Calculated mean nearest-neighbour distance and density of crystals of space group I4/m

Listed: mean nearest-neighbour distance and density of 13 crystals of space group I4/m, computed with MACE-MPA-0+D3(BJ) in MACE.

```
crystal,mean nearest-neighbour distance (Å),density (g/cm³)
Ba2Zr6BCl17,2.553,3.6
Na4IrO4,2.088,4.9
Sr2ScNbO6,2.138,5.1
Sr2ZrTiO6,2.113,5.2
Sr2NiTeO6,2.090,6.0
Sr2GaSbO6,2.115,6.2
La2ScAlO6,2.036,6.2
Sr2HfTiO6,2.111,6.4
Sr2ZrHfO6,2.188,6.4
Sr2TiPbO6,2.113,6.5
Sr2HfSnO6,2.173,7.0
Sr2TaBiO6,2.155,7.3
ScTaPb2O6,2.144,9.1
```

At 2.553 Å, the mean nearest-neighbour distance of Ba2Zr6BCl17 is the largest in the table. The smallest is that of La2ScAlO6, at 2.036 Å. No clear relation between the density and the mean nearest-neighbour distance is seen in this table. It is not shown by calculations of this kind that all these crystals can be made. Some have only been described on paper.